For 9 crystals of space group P6_3/mmc, the table reports the minimum optical phonon frequency, elastic constant C13, mean nearest-neighbour distance and transverse speed of sound. These are calculated values: the unnamed code was used with PBE throughout.

```
crystal    min. optical phonon at Γ (cm⁻¹)  C13 (GPa)  mean nearest-neighbour distance (Å)  transverse speed of sound (km/s)
AlCuO2                                75.7      82.68                               1.8913                               4.0
GaCuO2                                52.6      92.52                               1.9053                               3.1
CuScO2                                52.6      95.53                               1.9121                               3.2
InCuO2                                38.0      93.12                               1.9377                               2.4
GaInO3                                81.0     118.89                               2.0151                               3.4
KBa3Ru2O9                            −62.9      24.48                               2.1427                               2.3
TiMoN2                               126.3     153.46                               2.1544                               5.4
WMoN2                                 75.3     216.66                               2.1773                               4.0
AlW3C2                                29.1     176.81                               2.2443                               2.8
```

Of all crystals in the table, TiMoN2 has the highest transverse speed of sound (5.4 km/s) and KBa3Ru2O9 the lowest (2.3 km/s). There is a tendency, with some exceptions, for the transverse speed of sound to be higher in crystals where the minimum optical phonon frequency is higher. Compare GaInO3 with WMoN2. Although GaInO3 has the higher minimum optical phonon frequency (81.0 cm⁻¹, against 75.3 cm⁻¹ for WMoN2), its transverse speed of sound of 3.4 km/s is lower than the 4.0 km/s of WMoN2. Consider AlCuO2 4.0 km/s, GaCuO2 3.1 km/s, InCuO2 2.4 km/s. Here a single element moves down its group, and the transverse speed of sound goes down with every step. Among the crystals, 6 contain oxygen. Their mean transverse speed of sound is 3.1 km/s, compared with 4.1 km/s for the others. Some entries in the phonon frequency column are negative. These stand for imaginary frequencies, and they show that the structure, as given, is not stable.